The following table gives calculated minimum optical phonon frequency and density for 10 crystals that contain carbon. The calculations used MACE-MPA-0 as implemented in MACE 0.3.16.

| crystal | structure | min. optical phonon at Γ (cm⁻¹) | density (g/cm³) |
|---|---|---|---|
| Li4TiCO6 | C2 | -56.44 | 2.4 |
| GeC3O8 | C2 | 104.43 | 3.5 |
| Si5Ge2PbC4 | R3 | 49.67 | 5.0 |
| CrAlMoC | P6_3mc | 75.36 | 6.4 |
| Cr3CN2 | P-3m1 | -67.80 | 6.5 |
| HfNbC2 | R-3m | 129.53 | 10.3 |
| Ta2NbVC3 | R3m | 77.13 | 10.9 |
| AuPd5C2 | C2 | 51.56 | 11.3 |
| Nb2W3C2N3 | P-6m2 | 53.51 | 12.8 |
| Ta8C3N5 | Pmm2 | -85.23 | 14.5 |

In these crystals, the density and the minimum optical phonon frequency do not appear to be related in any clear way. CrAlMoC and Cr3CN2 have nearly the same density (6.4 g/cm³ and 6.5 g/cm³) but clearly different values of the minimum optical phonon frequency, at 75.36 cm⁻¹ and -67.80 cm⁻¹. The density ranges from 2.4 g/cm³ for Li4TiCO6 to 14.5 g/cm³ for Ta8C3N5. In the table, negative phonon frequencies denote imaginary frequencies, which indicate that the structure is not stable in this form. The results say nothing about whether all of these crystals can be produced, and some are purely hypothetical.